I ran PBEsol calculations in GPAW 26.7.0 for 8 hydrogen interstitials in crystals that contain fluorine, and the table collects the resulting defect formation energy, maximum atomic spin moment and gap between filled and empty levels.

```
crystal    crystal structure                                                                     defect  defect formation energy (eV)  max. spin moment of an atom (μB)  gap between filled and empty levels (eV)
CaF2                  I4/mmm  H interstitial, +1.5% biaxial strain in the (001) plane, cell of 25 atoms                         2.469                              0.24                                     2.885
RbF                rock salt                                           H interstitial, cell of 33 atoms                         2.587                              0.25                                     2.792
K2Na3F5                 R-3m                                           H interstitial, cell of 31 atoms                         2.819                              0.24                                     2.370
K2PtF6                 P-3m1                                           H interstitial, cell of 28 atoms                         0.268                              0.65                                     0.938
K4PtGeF12              P-3m1                                           H interstitial, cell of 37 atoms                         0.281                              0.64                                     0.714
Mg3NiF8                 P2/m                                           H interstitial, cell of 25 atoms                         1.697                              1.39                                     0.150
CrF3                    R-3c                                           H interstitial, cell of 33 atoms                         1.155                              2.90                                     0.000
NiPtF6                   R-3                                           H interstitial, cell of 33 atoms                         0.179                              1.62                                     0.000
```

As a rule of thumb, the maximum atomic spin moment and the gap between filled and empty levels pull in opposite directions here: where the maximum atomic spin moment is larger, the gap between filled and empty levels tends to be smaller. The H interstitial in RbF and the H interstitial in K2Na3F5 break the pattern. With 0.25 μB, the H interstitial in RbF has the larger maximum atomic spin moment (against 0.24 μB for the H interstitial in K2Na3F5), while its gap between filled and empty levels of 2.792 eV is larger than the 2.370 eV of the H interstitial in K2Na3F5. On average, the gap between filled and empty levels is 0.551 eV for the 3 crystals that contain platinum and 1.639 eV for the rest.